## Calculated Debye temperature and elastic constant C11 of crystals of space group R-3m that contain palladium

The table below gives the Debye temperature and elastic constant C11 of 9 crystals of space group R-3m that contain palladium, all calculated with EAM in LAMMPS 22 Jul 2025.

| crystal | elastic Debye temperature (K) | C11 (GPa) |
|---|---|---|
| Co4AgPd3 | 341.9 | 284 |
| PdPt3 | 248.3 | 374 |
| Co2Ni4Pd | 398.4 | 285 |
| AuPd4 | 240.0 | 252 |
| FePd4 | 301.7 | 282 |
| Co4Ag3Pd | 326.5 | 254 |
| Co3Pd | 361.5 | 276 |
| Co2NiPd | 354.4 | 262 |
| Ni3Pd | 360.3 | 254 |

The elastic constant C11 ranges from 252 GPa for AuPd4 to 374 GPa for PdPt3. The values give no sign of a systematic link between the Debye temperature and the elastic constant C11.